### Crystals of space group P4/mmm: elastic constant C12 and Poisson's ratio

The elastic constant C12 and Poisson's ratio listed here for 12 crystals of space group P4/mmm are calculated values. We obtained them with PET-OMat-S in UPET 0.3.1.

| crystal | C12 (GPa) | Poisson's ratio |
|---|---|---|
| ZrGeN2 | 116 | 0.3063 |
| SrYFe2O5 | 147 | 0.2966 |
| NbAlCu2 | 124 | 0.3092 |
| Fe6CuPt | 111 | 0.3553 |
| Cu7Ir | 144 | 0.3548 |
| La2TiGaO6 | 107 | 0.3156 |
| NbZn2Fe | 80 | 0.3198 |
| LaAl2BiO6 | 128 | 0.2376 |
| Nb5WSi4 | 169 | 0.4348 |
| AlCo6Mo | 150 | 0.2787 |
| LaZnPt2 | 94 | 0.3967 |
| Na2AgN | 4 | 0.2917 |

Knowing the elastic constant C12 of a crystal in this table tells you little about its Poisson's ratio. Of the crystals listed, Nb5WSi4 has the highest Poisson's ratio (0.4348) and LaAl2BiO6 the lowest (0.2376). If you separate the 3 crystals that contain aluminium from the others, their mean Poisson's ratio is 0.2752, against 0.3413 for the remainder. Some of the crystals listed exist only on paper. Calculations like these do not show which of them can be made.